Crystals that contain lithium: longitudinal speed of sound and transverse speed of sound

The table lists the longitudinal speed of sound and transverse speed of sound of 8 crystals that contain lithium, calculated with MACE-MPA-0 in MACE 0.3.16. The mean atomic mass column follows from the formulas and is not an outcome of the calculations.

```
crystal       structure  mean atomic mass (u)  longitudinal speed of sound (km/s)  transverse speed of sound (km/s)
Li6PtPb2          P-62m                 72.35                               2.725                               1.4
LiGa3        Cu3Au type                 54.03                               3.413                               1.7
LiZnGe           P6_3mc                 48.32                               3.805                               1.9
Li2LaAl         Heusler                 44.94                               5.145                               3.0
Cs2NaLiSiO4          P1                 43.09                               3.714                               1.8
LiAl4Ag3O8           C2                 35.40                               5.585                               2.7
Li2ZnO2          P2_1/c                 22.25                               5.847                               3.1
Li3Al2GaO6         C2/m                 20.04                               8.473                               5.0
```

The table shows a tendency for longitudinal speed of sound and transverse speed of sound to increase together: where the longitudinal speed of sound is higher, the transverse speed of sound is mostly higher. The tendency does not hold for LiAl4Ag3O8 compared with Li2LaAl. Although the longitudinal speed of sound of LiAl4Ag3O8 is higher, 5.585 km/s as opposed to 5.145 km/s, its transverse speed of sound of 2.7 km/s is lower than the 3.0 km/s of Li2LaAl. Of the crystals listed, 3 contain aluminium. Their mean transverse speed of sound is 3.6 km/s, while that of the others is 2.0 km/s.